A table of band gap and effective electron mass for crystals that contain yttrium

This table gives calculated band gap and effective electron mass for 9 crystals that contain yttrium. The calculations used mBJ and were run in VASP. The geometries used here had been relaxed with PBEsol first.

| crystal | band gap (eV) | electron mass (mₑ) |
|---|---|---|
| LuYO3 (R3c) | 6.621 | 1.998 |
| LuYO3 (P-3m1) | 5.856 | 1.101 |
| YScGa2O6 (R3) | 5.583 | 0.582 |
| YScAl2O6 (Imm2) | 5.018 | 1.918 |
| Y2AlGaO6 (P-6m2) | 5.001 | 0.586 |
| YGaO3 (P3m1) | 3.466 | 0.419 |
| YAlInN3 (P2_1) | 3.183 | 0.470 |
| YScInN3 (P3m1) | 2.071 | 0.578 |
| YSc3InN5 (Cm) | 1.666 | 0.474 |

The effective electron mass mostly goes up with the band gap. The tendency does not hold for YGaO3 and YScInN3. With 3.466 eV, YGaO3 has a larger band gap than YScInN3 (2.071 eV), while its effective electron mass, 0.419 mₑ, is smaller than that of YScInN3 (0.578 mₑ). In the table, 3 crystals contain indium. Their mean band gap is 2.307 eV, compared with 5.258 eV for the rest. YScAl2O6 and Y2AlGaO6 have nearly the same band gap (5.018 eV and 5.001 eV) but clearly different effective electron mass (1.918 mₑ and 0.586 mₑ). By band gap, LuYO3 (R3c) comes out on top with 6.621 eV and YSc3InN5 at the bottom with 1.666 eV.